**Computed substitution energy, distance to the site's neighbours and change in volume per atom of fluorine-doped crystals that contain oxygen**

The table below lists 8 fluorine-doped crystals that contain oxygen with their substitution energy, distance to the site's neighbours and change in volume per atom. All of these values come from r2SCAN+D3(BJ)-ATM calculations run in the unnamed code.

| crystal | crystal structure | defect | substitution energy (eV) | mean distance to neighbours (Å) | change in volume (%) |
|---|---|---|---|---|---|
| KClO3 | P2_1/m | F-doped, cell of 40 atoms | 3.65 | 2.02 | 0.410 |
| LiNbO2 | P6_3/mmc | F-doped, cell of 32 atoms | 1.94 | 2.21 | 0.884 |
| NbO | Pm-3m | F-doped, cell of 24 atoms | 1.80 | 2.21 | 1.010 |
| ThO2 | I4/mmm | F-doped, −2% biaxial strain in the (001) plane, cell of 24 atoms | 1.72 | 2.47 | 0.501 |
| MgSb2O6 | P4_2/mnm | F-doped, cell of 36 atoms | 0.43 | 2.15 | 2.196 |
| InGaZnO4 | R3m | F-doped, cell of 28 atoms | 0.37 | 2.28 | 2.201 |
| IrO2 | P4_2/mnm | F-doped, cell of 24 atoms | 0.15 | 2.07 | 1.129 |
| ZnCuO2 | P3m1 | F-doped, cell of 36 atoms | -1.37 | 2.20 | 1.708 |

The change in volume per atom and the substitution energy mostly pull in opposite directions here. Where the change in volume per atom is larger, the substitution energy is usually lower. Not every pair fits. For F-doped MgSb2O6 the change in volume per atom is 2.196 % and for F-doped IrO2 it is 1.129 %, so F-doped MgSb2O6 is ahead there. Its substitution energy, however, is higher: 0.43 eV for F-doped MgSb2O6, 0.15 eV for F-doped IrO2. The change in volume per atom is largest for F-doped InGaZnO4 (2.201 %) and smallest for F-doped KClO3 (0.410 %). These defect energies are for neutral defects, with atoms exchanged with the pure elements.